Films with (110) faces that contain tellurium compared by ionisation energy, minimum direct gap and electron affinity

This table gives calculated values of the ionisation energy, minimum direct gap and electron affinity for 7 films with (110) faces that contain tellurium, obtained with HSE06 in VASP 6.6.1. The structures were not relaxed with the method used here but were obtained earlier with r2SCAN.

| crystal | crystal structure | film | ionisation energy (eV) | minimum direct gap (eV) | electron affinity (eV) |
|---|---|---|---|---|---|
| TiRuTe(110) | half-Heusler | 10.7 Å | 4.4 | 0.9 | 3.504 |
| SnPbTe2(110) | P4/mmm | 9.6 Å | 4.4 | 0.7 | 3.679 |
| CdPb4Te5(110) | I4/m | 7.1 Å | 4.7 | 1.6 | 3.237 |
| SnTe(110) | rock salt | 9.1 Å | 4.7 | 1.0 | 3.772 |
| LaBiTe2O(110) | P4/nmm | 8.5 Å | 4.8 | 0.9 | 3.899 |
| HgTe(110) | zinc blende | 9.2 Å | 5.4 | 1.3 | 4.029 |
| HgCdTe2(110) | Pmc2_1 | 8.0 Å | 5.6 | 1.7 | 3.890 |

As a rule, a higher ionisation energy goes with a larger electron affinity, though not in every case. CdPb4Te5(110) and SnPbTe2(110) run against this tendency. Although the ionisation energy of CdPb4Te5(110) is higher, 4.7 eV as against 4.4 eV, its electron affinity (3.237 eV) is smaller than that of SnPbTe2(110) (3.679 eV). The electron affinity ranges from 3.237 eV for CdPb4Te5(110) to 4.029 eV for HgTe(110).